Point defects in crystals that contain carbon: outward shift of the neighbours, maximum shift of a host atom and density of states near the Fermi level

The table lists the outward shift of the neighbours, maximum shift of a host atom and density of states near the Fermi level of 17 point defects in crystals that contain carbon, all calculated with r2SCAN in VASP.

| crystal | crystal structure | defect | mean outward shift of neighbours (Å) | max. shift of a host atom (Å) | DOS within 0.4 eV of the Fermi level (states/eV per atom) |
|---|---|---|---|---|---|
| Hf2Nb2PC2N | I4/mmm | N-on-P antisite, cell of 32 atoms | −0.141 | 0.168 | 0.392 |
| Hf4CN3 | Pm-3m | C-on-N antisite, cell of 32 atoms | −0.024 | 0.030 | 0.261 |
| ZrHf2CN2 | P-3m1 | C-on-N antisite, cell of 24 atoms | −0.012 | 0.016 | 0.248 |
| TiTaC | P3m1 | Ti-on-Ta antisite, cell of 27 atoms | 0.000 | 0.023 | 0.710 |
| ZrTi2CN2 | I4mm | N-on-C antisite, cell of 30 atoms | 0.013 | 0.032 | 0.325 |
| ZrTiCN | R3m | N-on-C antisite, cell of 28 atoms | 0.014 | 0.029 | 0.297 |
| Ta2NbC3 | P-3m1 | C vacancy (next to 6 Ta), cell of 23 atoms | 0.021 | 0.040 | 0.349 |
| HfTi3C2N2 | P4/mmm | Hf-on-Ti antisite (next to 4 C and 2 N), cell of 32 atoms | 0.039 | 0.042 | 0.289 |
| Ti2NbCN2 | Amm2 | N-on-C antisite (next to 2 Nb and 4 Ti), cell of 24 atoms | 0.042 | 0.065 | 0.385 |
| ZrNbCN | P4/mmm | N vacancy, cell of 31 atoms | 0.052 | 0.071 | 0.367 |
| TaNbVC3 | P3m1 | V vacancy, cell of 23 atoms | 0.054 | 0.120 | 0.314 |
| TaNbCN | R3m | Nb vacancy, cell of 27 atoms | 0.055 | 0.158 | 0.281 |
| Zr2CS | P6_3/mmc | C vacancy, cell of 31 atoms | 0.076 | 0.077 | 0.331 |
| HfNbAlC | P-3m1 | Hf vacancy, cell of 31 atoms | 0.091 | 0.091 | 0.454 |
| ZrNbC2 | R-3m | C vacancy, cell of 27 atoms | 0.097 | 0.127 | 0.274 |
| Ta3CN2 | Pmm2 | Ta vacancy (site 3 of 4), cell of 23 atoms | 0.140 | 0.246 | 0.300 |
| Si4GeC | P3m1 | Ge vacancy, cell of 23 atoms | 0.235 | 0.418 | 0.182 |

In this set, the density of states near the Fermi level does not follow the outward shift of the neighbours in any recognizable way. Of all entries, the Ti-on-Ta antisite in TiTaC shows the highest density of states near the Fermi level (0.710 states/eV per atom), while the Ge vacancy in Si4GeC shows the lowest (0.182 states/eV per atom).